# Calculated Poisson's ratio and shear modulus for crystals that contain carbon

For each of 10 crystals that contain carbon, the table gives the Poisson's ratio and shear modulus as calculated with MACE-MPA-0 in MACE 0.3.16.

| crystal | structure | Poisson's ratio | shear modulus (GPa) |
|---|---|---|---|
| Si3SnC2 | Cmc2_1 | 0.32 | 50.2 |
| Ti3SnC | Pm-3m | 0.28 | 69.9 |
| TaNbC2 | P4/nmm | 0.27 | 197.0 |
| Si8Ge7C | F-43m | 0.27 | 36.5 |
| MnSiCO | Cm | 0.41 | 33.1 |
| Ca3CdC4O12 | P-1 | 0.32 | 29.9 |
| Si12GeSnC10 | Amm2 | 0.26 | 96.4 |
| HfTiTa4Nb4C10 | P2/m | 0.25 | 200.5 |
| Si5Sn2C | Cmm2 | 0.34 | 24.0 |
| Ta2Si3C5 | R3m | 0.35 | 55.0 |

On the whole, the Poisson's ratio falls as the shear modulus rises. Compare Ta2Si3C5 with Ca3CdC4O12: the shear modulus is 55.0 GPa against 29.9 GPa, so higher for Ta2Si3C5, while the Poisson's ratio of Ta2Si3C5 is higher, 0.35 against 0.32. A further exception is MnSiCO against Si5Sn2C. MnSiCO has the higher shear modulus (33.1 GPa against 24.0 GPa), yet its Poisson's ratio, at 0.41, is higher than the 0.34 of Si5Sn2C. Splitting the table, the 6 crystals that contain silicon give a mean Poisson's ratio of 0.33, and the rest give 0.28. The Poisson's ratio of MnSiCO is the highest in the table, at 0.41, and that of HfTiTa4Nb4C10 the lowest, at 0.25.